The entries in the table are the outward shift of the neighbours and gap between filled and empty levels of 7 oxygen vacancies, computed with PBEsol in VASP.

```
crystal,crystal structure,defect,mean outward shift of neighbours (Å),gap between filled and empty levels (eV)
La3YO6,P3m1,"O vacancy (site 4 of 6), cell of 29 atoms",0.09,0.76
ZnSb2O6,P4_2/mnm,"O vacancy (site 2 of 2), cell of 35 atoms",-0.01,0.17
Mg3Zn5O8,Pm,"O vacancy (site 3 of 8), cell of 31 atoms",-0.07,1.03
NiO,R-3m,"O vacancy, cell of 27 atoms",-0.12,0.38
Al2O3,R3m,"O vacancy (site 1 of 3), cell of 34 atoms",-0.12,3.33
Ge4PbO9,C2,"O vacancy (site 5 of 5), cell of 27 atoms",-0.27,2.41
SiO2,C2/c,"O vacancy (site 2 of 3), cell of 35 atoms",-0.33,5.43
```

The outward shift of the neighbours ranges from -0.33 Å for the O vacancy in SiO2 to 0.09 Å for the O vacancy in La3YO6. The outward shift of the neighbours and the gap between filled and empty levels run roughly against each other: a larger outward shift of the neighbours usually comes with a smaller gap between filled and empty levels. The O vacancy in Mg3Zn5O8 and the O vacancy in NiO show that the rule can fail. The outward shift of the neighbours is larger for the O vacancy in Mg3Zn5O8 (-0.07 Å) than for the O vacancy in NiO (-0.12 Å), whereas the gap between filled and empty levels is larger for the O vacancy in Mg3Zn5O8 (1.03 eV) than for the O vacancy in NiO (0.38 eV).